This report covers 11 crystals that contain nickel. For each of them I calculated the degree of spin polarisation near the Fermi level and volume per atom with PBEsol in VASP, and the table gives the values.

```
crystal             degree of spin polarisation (%)  volume per atom (Å³)
FeNi5 (Pmmm)                                     70                10.513
Fe2Ni2AsP (R-3m)                                 61                12.136
MnFeCoNi5 (Pmmm)                                 16                10.679
ScNi3 (Cu3Au type)                               43                12.193
In2Co3Ni (Amm2)                                  66                13.412
MnNi3 (P-6m2)                                    23                10.341
ZrHfCo4Ni4 (Cmmm)                                51                12.846
Fe4Ni3 (I4mm)                                    24                10.792
GaCo2NiN (P4/mmm)                                19                10.190
Fe2Ni3Ru (P4/mmm)                                17                11.236
MnNiPd2 (Pmm2)                                    5                13.248
```

I find the highest degree of spin polarisation near the Fermi level for FeNi5, at 70 %, and the lowest degree of spin polarisation near the Fermi level for MnNiPd2, at 5 %. Knowing the volume per atom of a crystal here tells me little about its degree of spin polarisation near the Fermi level. The 3 crystals that contain manganese have a mean degree of spin polarisation near the Fermi level of 15 %, while the others average 44 %. Some of these crystals exist only on paper, and calculations of this kind cannot show whether each of them can be made.